### Mean nearest-neighbour distance, net spin moment per atom, density and formation energy of crystals of space group P-62m

I ran WC calculations in GPAW for 6 crystals of space group P-62m, and the table gives the resulting mean nearest-neighbour distance, net spin moment per atom, density and formation energy.

| crystal | mean nearest-neighbour distance (Å) | net moment per atom (μB) | density (g/cm³) | formation energy (eV/atom) |
|---|---|---|---|---|
| FeNiSb | 2.5042 | 0.7 | 8.971 | 0.098 |
| FeNiAs | 2.3229 | 0.5 | 8.681 | -0.161 |
| Fe6SiSn2 | 2.3965 | 1.4 | 8.187 | -0.005 |
| Fe6Ge2B | 2.2584 | 1.4 | 8.133 | -0.219 |
| Fe6SiGe2 | 2.3652 | 1.3 | 7.875 | -0.212 |
| FeNiP | 2.2164 | 0.4 | 7.529 | -0.545 |

There was a general tendency for a larger mean nearest-neighbour distance to go with a higher formation energy. This did not hold for Fe6SiGe2 compared with FeNiAs. With a larger mean nearest-neighbour distance of 2.3652 Å against 2.3229 Å, Fe6SiGe2 still had a lower formation energy, -0.212 eV/atom against -0.161 eV/atom. Of all the crystals in the table, FeNiSb came out with the largest mean nearest-neighbour distance, 2.5042 Å, while FeNiP came out with the smallest mean nearest-neighbour distance, 2.2164 Å. Down one group, the mean nearest-neighbour distance increased at each step, as the series FeNiP 2.2164 Å, FeNiAs 2.3229 Å, FeNiSb 2.5042 Å showed.